### Computed density and heat capacity at 300 K of crystals of space group P-4m2 that contain antimony

Let's look at 9 crystals of space group P-4m2 that contain antimony. We use Quantum ESPRESSO with PBEsol to calculate their density and heat capacity at 300 K, and the table sums them up.

| crystal | density (g/cm³) | isobaric heat capacity at 300 K (J/(K·mol of atoms)) |
|---|---|---|
| Al2SbP | 3.510 | 21.93 |
| Al2SbAs | 4.018 | 22.53 |
| Ga2SbP | 5.040 | 23.07 |
| GaAlSb2 | 4.909 | 23.34 |
| InAlSb2 | 5.058 | 23.57 |
| In2SbP | 5.324 | 23.59 |
| Ga2SbAs | 5.458 | 23.67 |
| In2SbAs | 5.654 | 24.07 |
| GaInSb2 | 5.657 | 24.10 |

If we scan the heat capacity at 300 K column, GaInSb2 comes out on top and Al2SbP ends up at the bottom. The table shows a clear tendency. Crystals whose heat capacity at 300 K is higher mostly have a density that is higher too. Take GaAlSb2 and Ga2SbP. The heat capacity at 300 K of GaAlSb2 is higher, 23.34 J/(K·mol of atoms) against 23.07 J/(K·mol of atoms), but its density, 4.909 g/cm³, is lower than that of Ga2SbP, 5.040 g/cm³. The heat capacity at 300 K increases all the way along this series, where only one element moves down its group: Al2SbP 21.93 J/(K·mol of atoms), Ga2SbP 23.07 J/(K·mol of atoms), In2SbP 23.59 J/(K·mol of atoms).